The table lists the ionisation energy, band gap and electron affinity of 9 films with (10-10) faces, calculated with LDA in PySCF. Structures: relaxed in advance with PBEsol, not with the method used for these values.

<table>
<tr><th>crystal</th><th>crystal structure</th><th>film</th><th>ionisation energy (eV)</th><th>band gap (eV)</th><th>electron affinity (eV)</th></tr>
<tr><td>Sn3Se2S(10-10)</td><td>P-3m1</td><td>10.8 Å</td><td>4.809</td><td>0.23</td><td>4.58</td></tr>
<tr><td>CdS(10-10)</td><td>NiAs type</td><td>9.9 Å</td><td>5.878</td><td>0.60</td><td>5.27</td></tr>
<tr><td>AlSb(10-10)</td><td>wurtzite</td><td>11.3 Å</td><td>5.052</td><td>1.01</td><td>4.04</td></tr>
<tr><td>CdTe(10-10)</td><td>wurtzite</td><td>11.9 Å</td><td>5.129</td><td>1.25</td><td>3.88</td></tr>
<tr><td>Ca2HN(10-10)</td><td>P-3m1</td><td>9.0 Å</td><td>2.742</td><td>1.36</td><td>1.38</td></tr>
<tr><td>HgS(10-10)</td><td>P3_221</td><td>11.9 Å</td><td>6.124</td><td>1.40</td><td>4.72</td></tr>
<tr><td>ZnSe(10-10)</td><td>wurtzite</td><td>13.8 Å</td><td>5.694</td><td>1.53</td><td>4.17</td></tr>
<tr><td>GaN(10-10)</td><td>wurtzite</td><td>8.3 Å</td><td>6.050</td><td>1.64</td><td>4.41</td></tr>
<tr><td>LiBr(10-10)</td><td>wurtzite</td><td>3.6 Å</td><td>7.588</td><td>5.22</td><td>2.36</td></tr>
</table>

LiBr(10-10) has the highest ionisation energy in the table, 7.588 eV, and Ca2HN(10-10) the lowest, 2.742 eV. Crystals with a larger band gap mostly have a higher ionisation energy as well. Compare Ca2HN(10-10) and CdS(10-10). The band gap is 1.36 eV for Ca2HN(10-10) and 0.60 eV for CdS(10-10), and the ionisation energy is 2.742 eV for Ca2HN(10-10) and 5.878 eV for CdS(10-10). The crystal with the larger band gap thus has the lower ionisation energy, against the tendency.